## Computed effective hole mass, effective electron mass and minimum direct gap for crystals of two elements

The table below holds the effective hole mass, effective electron mass and minimum direct gap of 13 crystals of two elements, obtained from r2SCAN calculations performed in VASP 6.6.1. Before the calculations, each crystal structure was relaxed with PBE. The mean atomic mass requires no calculation, as the formula determines it.

```
crystal	structure	hole mass (mₑ)	mean atomic mass (u)	electron mass (mₑ)	minimum direct gap (eV)
Al2O3	Ia-3	4.03	20	0.38	6.0
La2O3	Ia-3	1.80	65	0.68	4.1
Ta2O5	Cm	2.28	63	2.28	3.5
RuS2	Pa-3	0.98	55	0.36	1.0
Si5Ge7	P3m1	0.12	54	0.29	0.8
WSe3	P4/ncc	0.82	105	0.69	0.7
Si3N4	P6_3/m	1.03	20	0.50	5.1
Si3N4	P31c	1.40	20	0.69	5.3
SrF2	Pnma	2.32	42	0.49	7.8
AlN	wurtzite	0.67	20	0.30	4.7
Al4C3	R-3m	0.73	21	0.35	2.4
MgTe	P6_3mc	0.51	76	0.19	3.0
TiO2	C2/m	3.57	27	2.12	3.3
```

A larger effective electron mass mostly goes with a larger effective hole mass. The trend does not hold for WSe3 and Al2O3. Although the effective electron mass of WSe3 is larger (0.69 mₑ versus 0.38 mₑ), its effective hole mass, 0.82 mₑ, is smaller than that of Al2O3, 4.03 mₑ. Another counterexample involves Si3N4 (P31c) and SrF2. Although Si3N4 (P31c) has the larger effective electron mass of the two (0.69 mₑ against 0.49 mₑ), its effective hole mass of 1.40 mₑ is smaller than the value of 2.32 mₑ for SrF2. At the extremes of effective hole mass lie Al2O3, with 4.03 mₑ, and Si5Ge7, with 0.12 mₑ. The 4 crystals that contain oxygen have a mean effective hole mass of 2.92 mₑ, the others one of 0.95 mₑ.